Maximum zone-centre phonon frequency without LO shift, minimum optical phonon frequency and volume per atom of crystals that contain phosphorus

The table lists the maximum zone-centre phonon frequency without LO shift, minimum optical phonon frequency and volume per atom of 6 crystals that contain phosphorus, as calculated with r2SCAN in VASP 6.6.1.

```
crystal      structure  max. phonon at Γ, no LO shift (cm⁻¹)  min. optical phonon at Γ (cm⁻¹)  volume per atom (Å³)
B2AsP            P-4m2                                767.43                            261.2                12.633
MoP2            Cmc2_1                                535.52                            216.5                14.751
Ga4SbP3          P-43m                                342.20                             87.2                22.201
GaInAsP            R3m                                322.63                             63.3                24.244
Al4Sb2AsP         Pmm2                                389.33                             67.3                25.364
GaIn3Sb2AsP       Pmm2                                301.21                             44.7                29.490
```

- The volume per atom is mostly smaller where the minimum optical phonon frequency is higher.
- This tendency is not followed by Al4Sb2AsP and GaInAsP. Although Al4Sb2AsP has the higher minimum optical phonon frequency (67.3 cm⁻¹ against 63.3 cm⁻¹), its volume per atom is larger (25.364 Å³ against 24.244 Å³).
- A mean volume per atom of 25.685 Å³ is found for the 3 crystals that contain antimony, compared with 17.209 Å³ for the remainder.
- Among the crystals listed, GaIn3Sb2AsP has the largest volume per atom, at 29.490 Å³, and B2AsP the smallest, at 12.633 Å³.